Table of net spin moments per atom for crystals of space group P2/c

The following table collects the calculated net spin moments per atom of 11 crystals of space group P2/c. The calculations were carried out in VASP at the r2SCAN level. All calculations use structures relaxed beforehand with PBE+U. Mean atomic masses are included for reference. They are fixed by the formula and are not calculated quantities.

| crystal | net moment per atom (μB) | mean atomic mass (u) |
|---|---|---|
| Mn3GaAg2O8 | 0.714 | 41.30 |
| Cs2VMnF8 | 0.500 | 43.64 |
| Rb2VCrF8 | 0.417 | 35.49 |
| NaCoW2O8 | 0.333 | 48.13 |
| CaNi2O4 | 0.286 | 31.64 |
| RbV2SbO7 | 0.181 | 38.28 |
| RbNb2CoO7 | 0.000 | 40.20 |
| NaV2FeO7 | 0.000 | 26.61 |
| MnReO4 | 0.000 | 50.86 |
| KV2FeO7 | 0.000 | 28.07 |
| NaCrW2O8 | 0.000 | 47.55 |

For the crystals in the table, the mean atomic mass does not follow the net spin moment per atom in any evident way. A mean net spin moment per atom of 0.405 μB is found for the 3 crystals that contain manganese, and one of 0.152 μB for the rest.

Not all of these crystals are necessarily accessible in practice. Calculations of this kind do not settle the question, and some of the crystals exist only on paper.